**Crystals that contain silicon: maximum zone-centre phonon frequencies without LO shift**

The maximum zone-centre phonon frequencies without LO shift given here for 15 crystals that contain silicon came from SevenNet-l3i5 calculations run in SevenNet 0.13.0. The mean atomic mass in the table was not a result of the calculations but followed from the formula.

```
crystal     structure  max. phonon at Γ, no LO shift (cm⁻¹)  mean atomic mass (u)
PtSi            P2_13                                 283.2                 111.6
ZrW2Si2        I4/mmm                                 467.2                 103.0
SiGe2Sn3         P3m1                                 309.5                  88.2
Pd3IrSi4           Pm                                 369.2                  78.0
Ti4W3MoSi8         Pm                                 461.8                  66.5
PdRuSi2          P2_1                                 339.0                  65.9
Si5Ge6Pb           Cm                                 351.7                  65.3
NbCo2NiSi2     Pmn2_1                                 433.1                  54.3
MnCo2Si       Heusler                                 302.6                  50.2
TiCo2NiSi2     Pmn2_1                                 440.0                  46.8
HfSi5SnC5        P3m1                                 876.8                  41.5
TiCd2SiO6      P4/mmm                                 872.2                  39.7
SiGeSnN4           Pm                                 937.2                  39.4
ZnCuSi2O6          R3                                 718.6                  28.1
YVSi2O8         I-4m2                                1023.2                  27.0
```

Where the maximum zone-centre phonon frequency without LO shift was higher, the mean atomic mass was mostly lower. An example that did not follow was ZrW2Si2 against MnCo2Si. The maximum zone-centre phonon frequency without LO shift was 467.2 cm⁻¹ for ZrW2Si2 and 302.6 cm⁻¹ for MnCo2Si, yet the mean atomic mass of ZrW2Si2 (103.0 u) was higher than that of MnCo2Si (50.2 u). With almost equal maximum zone-centre phonon frequencies without LO shift, 467.2 cm⁻¹ for ZrW2Si2 and 461.8 cm⁻¹ for Ti4W3MoSi8, the two crystals still differed clearly in mean atomic mass: 103.0 u against 66.5 u. The maximum zone-centre phonon frequency without LO shift was highest for YVSi2O8 and lowest for PtSi, with values of 1023.2 cm⁻¹ and 283.2 cm⁻¹.